Comparison of in-plane Young's modulus and mean nearest-neighbour distance across sheets that contain aluminium

Below are the in-plane Young's modulus and mean nearest-neighbour distance of 10 sheets that contain aluminium. Every value was computed with PET-OMAD-S using UPET.

<table>
<tr><th>crystal</th><th>in-plane Young's modulus (N/m)</th><th>mean nearest-neighbour distance (Å)</th></tr>
<tr><td>LiAlI4</td><td>22.16</td><td>2.76</td></tr>
<tr><td>LiAlBr4</td><td>27.66</td><td>2.51</td></tr>
<tr><td>LiAlCl4</td><td>30.32</td><td>2.33</td></tr>
<tr><td>Al2TeSe</td><td>56.52</td><td>2.55</td></tr>
<tr><td>Al3P2N</td><td>66.00</td><td>1.96</td></tr>
<tr><td>Al2SeS</td><td>72.51</td><td>2.38</td></tr>
<tr><td>AlN</td><td>104.93</td><td>1.80</td></tr>
<tr><td>Al3BN4</td><td>130.60</td><td>1.62</td></tr>
<tr><td>AlBN2</td><td>143.74</td><td>1.54</td></tr>
<tr><td>AlB3N4</td><td>181.15</td><td>1.50</td></tr>
</table>

The mean nearest-neighbour distance ranges from 1.50 Å for AlB3N4 up to 2.76 Å for LiAlI4. On the whole, crystals with a higher in-plane Young's modulus have a smaller mean nearest-neighbour distance, though the trend is not strict. This does not hold for Al2TeSe and LiAlBr4. The in-plane Young's modulus of Al2TeSe is higher (56.52 N/m against 27.66 N/m), but its mean nearest-neighbour distance of 2.55 Å is larger than the 2.51 Å of LiAlBr4.